Calculated band gap, volume per atom, density and effective electron mass of crystals that contain lanthanum

Calculated values (PBE, CP2K 2026.2) of the band gap, volume per atom, density and effective electron mass for 16 crystals that contain lanthanum follow.

```json
[
  {"crystal": "La2Hf2O7 (Fd-3m)", "band gap (eV)": 4.6, "volume per atom (Å³)": 14.279, "density (g/cm³)": 7.89, "electron mass (mₑ)": 1.571},
  {"crystal": "LaClO (P4/nmm)", "band gap (eV)": 4.6, "volume per atom (Å³)": 20.073, "density (g/cm³)": 5.25, "electron mass (mₑ)": 0.606},
  {"crystal": "LaYNb2O8 (C2)", "band gap (eV)": 3.7, "volume per atom (Å³)": 13.511, "density (g/cm³)": 5.55, "electron mass (mₑ)": 1.384},
  {"crystal": "LaYBr3Cl3 (P3)", "band gap (eV)": 3.6, "volume per atom (Å³)": 28.732, "density (g/cm³)": 4.15, "electron mass (mₑ)": 1.312},
  {"crystal": "LaYZr2O7 (Imma)", "band gap (eV)": 3.5, "volume per atom (Å³)": 13.975, "density (g/cm³)": 5.64, "electron mass (mₑ)": 0.767},
  {"crystal": "LaScNb2O8 (I-4)", "band gap (eV)": 3.4, "volume per atom (Å³)": 12.854, "density (g/cm³)": 5.36, "electron mass (mₑ)": 2.001},
  {"crystal": "LaAlO3 (cubic perovskite)", "band gap (eV)": 3.3, "volume per atom (Å³)": 11.128, "density (g/cm³)": 6.38, "electron mass (mₑ)": 0.442},
  {"crystal": "LaLuO3 (P6_3/mmc)", "band gap (eV)": 3.2, "volume per atom (Å³)": 16.495, "density (g/cm³)": 7.29, "electron mass (mₑ)": 0.428},
  {"crystal": "LaNbPb2O6 (Amm2)", "band gap (eV)": 2.7, "volume per atom (Å³)": 18.870, "density (g/cm³)": 6.53, "electron mass (mₑ)": 0.578},
  {"crystal": "KLaHfTiO6 (F-43m)", "band gap (eV)": 2.2, "volume per atom (Å³)": 12.983, "density (g/cm³)": 6.40, "electron mass (mₑ)": 0.573},
  {"crystal": "La2ZnO4 (Cmce)", "band gap (eV)": 2.1, "volume per atom (Å³)": 14.572, "density (g/cm³)": 6.63, "electron mass (mₑ)": 0.984},
  {"crystal": "LaLuAl2O6 (Pm)", "band gap (eV)": 2.1, "volume per atom (Å³)": 12.451, "density (g/cm³)": 6.19, "electron mass (mₑ)": 0.476},
  {"crystal": "CsLaTeSe (Pmm2)", "band gap (eV)": 1.8, "volume per atom (Å³)": 54.085, "density (g/cm³)": 3.67, "electron mass (mₑ)": 0.465},
  {"crystal": "LaNbPb2O6 (Fm-3m)", "band gap (eV)": 1.6, "volume per atom (Å³)": 16.409, "density (g/cm³)": 7.51, "electron mass (mₑ)": 0.282},
  {"crystal": "LaScIn2O6 (P-6m2)", "band gap (eV)": 1.2, "volume per atom (Å³)": 15.308, "density (g/cm³)": 5.53, "electron mass (mₑ)": 0.244},
  {"crystal": "KLaSn2O6 (Amm2)", "band gap (eV)": 0.7, "volume per atom (Å³)": 14.144, "density (g/cm³)": 6.00, "electron mass (mₑ)": 0.161}
]
```

Of all entries, LaScNb2O8 has the largest effective electron mass, at 2.001 mₑ, and KLaSn2O6 the smallest, at 0.161 mₑ. On the whole, sorting by effective electron mass also sorts by band gap, with some departures. An exception: LaScNb2O8, with effective electron mass 2.001 mₑ, has a band gap of 3.4 eV, while LaClO, with effective electron mass 0.606 mₑ, has 4.6 eV. So LaScNb2O8 has the larger effective electron mass, but its band gap is smaller.

Densities from PBE are usually slightly too low, because its volumes are slightly larger than measured.